## Crystals of space group I-42d: band gaps

This page collects calculated band gaps for 18 crystals of space group I-42d. The calculations used PBEsol in FLEUR MaX-R8.1. The crystal structures were relaxed beforehand with r2SCAN. The mean atomic mass is not a calculated result. It follows from the formula.

```
crystal,mean atomic mass (u),band gap (eV)
MgSiN2,20.10,3.4
ZnBeS2,34.63,3.0
MgZnS2,38.45,2.6
HfGe2N4,54.25,2.6
GeS2,45.58,2.5
Mg2TeSe,63.80,2.2
LiInTe2,94.24,1.4
MgSiP2,28.58,1.2
MgSiAs2,50.56,1.1
AgGaS2,60.43,1.0
BeSnP2,47.42,0.9
InAlSb2,96.33,0.5
CdSnP2,73.27,0.3
InSn3,117.74,0.0
InAgSe2,95.16,0.0
SiSn3,96.05,0.0
Sn3Bi,141.28,0.0
GeSn3,107.19,0.0
```

A larger band gap mostly goes with a lower mean atomic mass here. The tendency does not hold for HfGe2N4 compared with MgSiP2. HfGe2N4 has the larger band gap, 2.6 eV against 1.2 eV. Its mean atomic mass of 54.25 u is still higher than the 28.58 u of MgSiP2. One element moves down its group in MgSiN2 3.4 eV, MgSiP2 1.2 eV, MgSiAs2 1.1 eV. Each step lowers the band gap.